Calculated values, PBEsol in the unnamed code: density, minimum direct gap and maximum zone-centre phonon frequency without LO shift for 12 crystals of space group Cmc2_1 that contain nitrogen, one row per crystal.

| crystal | density (g/cm³) | minimum direct gap (eV) | max. phonon at Γ, no LO shift (cm⁻¹) |
|---|---|---|---|
| Li2PNO2 | 2.63 | 5.778 | 1083 |
| InB2N3 | 5.97 | 0.875 | 1035 |
| Mg2PN3 | 3.11 | 4.333 | 985 |
| Zn2PN3 | 5.43 | 3.347 | 972 |
| Ge2N2O | 4.54 | 2.905 | 881 |
| TaZn2N3 | 7.88 | 2.301 | 829 |
| VZn2N3 | 5.47 | 1.361 | 821 |
| Mg2AsN3 | 3.81 | 2.790 | 819 |
| Mg2SbN3 | 4.34 | 1.443 | 723 |
| Ga3PN2 | 5.38 | 1.796 | 608 |
| Ga3AsN2 | 6.03 | 1.284 | 597 |
| Ga3SbN2 | 6.41 | 1.092 | 578 |

Where the density is higher, the minimum direct gap is usually smaller. The rule is not strict. Zn2PN3 and Mg2SbN3 do not fit the trend: density 5.43 g/cm³ against 4.34 g/cm³, yet minimum direct gap 3.347 eV against 1.443 eV, so the minimum direct gap of Zn2PN3 is larger. TaZn2N3 and InB2N3 also go against the trend. TaZn2N3 has the higher density of the two (7.88 g/cm³ against 5.97 g/cm³), but its minimum direct gap is larger than that of InB2N3 (2.301 eV against 0.875 eV). In Mg2PN3 3.11 g/cm³, Mg2AsN3 3.81 g/cm³, Mg2SbN3 4.34 g/cm³, where only one element changes down a group, the density increases every time. For Zn2PN3 and VZn2N3 the density is almost the same (5.43 g/cm³, 5.47 g/cm³). The minimum direct gap is not: 3.347 eV for Zn2PN3, 1.361 eV for VZn2N3. The density of TaZn2N3, 7.88 g/cm³, is the highest density here, while that of Li2PNO2, 2.63 g/cm³, is the lowest density.